Here we collect density, Debye temperature and Young's modulus of 11 crystals of three elements, each value calculated with PET-MAD-S 1.6 using UPET 0.3.1.

| crystal | density (g/cm³) | elastic Debye temperature (K) | Young's modulus (GPa) |
|---|---|---|---|
| AlIr2W (P4/mmm) | 17.3 | 399.6 | 370.1 |
| HfTa3C4 (Pm-3m) | 14.0 | 482.6 | 378.3 |
| Lu4SeS3 (Pm-3m) | 9.1 | 286.3 | 128.3 |
| VMo2N3 (R32) | 8.2 | 660.9 | 374.1 |
| Ca2ZnBi2 (Ibam) | 6.3 | 186.7 | 48.7 |
| Si3Ge5Pb2 (I-4m2) | 5.7 | 266.5 | 80.8 |
| In3SbAs2 (I-4m2) | 5.6 | 217.4 | 60.7 |
| InB3N4 (P3m1) | 5.3 | 853.9 | 355.2 |
| Zn3Br4F2 (I4/mmm) | 4.2 | 213.8 | 38.6 |
| Sc4CN3 (Pm-3m) | 4.2 | 862.3 | 349.8 |
| Na2BrF (P4/mmm) | 2.9 | 284.9 | 41.1 |

- HfTa3C4 has the highest Young's modulus in the table, at 378.3 GPa, and Zn3Br4F2 the lowest, at 38.6 GPa.
- The Young's modulus and the Debye temperature tend to rise together here: a higher Young's modulus usually comes with a higher Debye temperature.
- Compare HfTa3C4 with Sc4CN3: the Young's modulus of HfTa3C4 is higher (378.3 GPa against 349.8 GPa), and still its Debye temperature is lower, at 482.6 K against 862.3 K.
- One more counterexample comes from In3SbAs2 and Na2BrF. For Young's modulus, we get 60.7 GPa for In3SbAs2 and 41.1 GPa for Na2BrF. For Debye temperature, we get 217.4 K for In3SbAs2 and 284.9 K for Na2BrF. So In3SbAs2 has the higher Young's modulus but the lower Debye temperature.
- For the 3 entries that contain nitrogen, the mean Young's modulus comes to 359.7 GPa. The other entries give 143.3 GPa.